**Crystals that contain selenium, minimum direct gaps**

Here are calculated minimum direct gaps for 15 crystals that contain selenium. The calculations were done with vdW-DF-C09 in SIESTA. I used structures that had already been relaxed with PBEsol. I took the mean atomic mass straight from the formula, not from the calculations.

| crystal | structure | minimum direct gap (eV) | mean atomic mass (u) |
|---|---|---|---|
| AlCuGeSe4 | I-4 | 1.02 | 68.43 |
| Mg2GeSe2O2 | Cm | 0.64 | 44.45 |
| LaLuMgSe4 | I4mm | 1.53 | 93.44 |
| Li2H6SeSO10 | P1 | 4.01 | 14.55 |
| SnPb3Te2Se2 | C2/m | 0.30 | 144.18 |
| Pb5Te2Se2S | R3m | 0.51 | 148.12 |
| KAlSe2 | C2/c | 2.86 | 56.01 |
| CdPbSeS | R3m | 0.96 | 107.66 |
| Na2H6SeSO10 | P1 | 3.98 | 16.15 |
| KFeSe2 | C2/c | 0.53 | 63.22 |
| Ag2H6SeSO10 | P1 | 1.69 | 24.64 |
| Pb4Se3S | Pmmm | 0.26 | 137.22 |
| La2CuAuSe4 | Pma2 | 0.99 | 106.78 |
| MgZn4Se4S | R3m | 1.63 | 63.38 |
| RbLiSe | P4/nmm | 2.55 | 57.13 |

- On the whole, minimum direct gap falls as mean atomic mass rises in this table, with some exceptions.
- One exception is LaLuMgSe4: its mean atomic mass is higher than that of Mg2GeSe2O2 (93.44 u against 44.45 u), yet its minimum direct gap is larger (1.53 eV against 0.64 eV).
- The 3 crystals that contain hydrogen have a mean minimum direct gap of 3.23 eV. The others average 1.15 eV.